The following table gives the Debye temperature and estimated Vickers hardness for 8 crystals of space group Cm. The values are results of SevenNet-0 calculations run in SevenNet.

| crystal | elastic Debye temperature (K) | estimated Vickers hardness (GPa) |
|---|---|---|
| SiGe8Sn | 187.78 | 1.97 |
| Ga2InSb3 | 167.35 | 2.04 |
| In3SbAsP | 181.44 | 2.25 |
| Ga3InSb2P2 | 216.19 | 2.78 |
| Si3Ge3SnC | 294.06 | 3.85 |
| Ga6SbAsP4 | 291.71 | 4.20 |
| Al3SbAsP | 324.16 | 4.21 |
| Al6SbAsP4 | 396.13 | 5.05 |

As a rule, though not without exceptions, a higher estimated Vickers hardness is accompanied by a higher Debye temperature. The trend does not hold for all pairs. The estimated Vickers hardness of Ga2InSb3 is higher than that of SiGe8Sn (2.04 GPa against 1.97 GPa), but its Debye temperature is lower (167.35 K against 187.78 K).

The crystals Al6SbAsP4 and Ga2InSb3 mark the two ends of the range in Debye temperature, with 396.13 K and 167.35 K, respectively. Taken as a group, the 3 crystals that contain indium have a mean Debye temperature of 188.33 K, against 298.77 K for the rest of the table.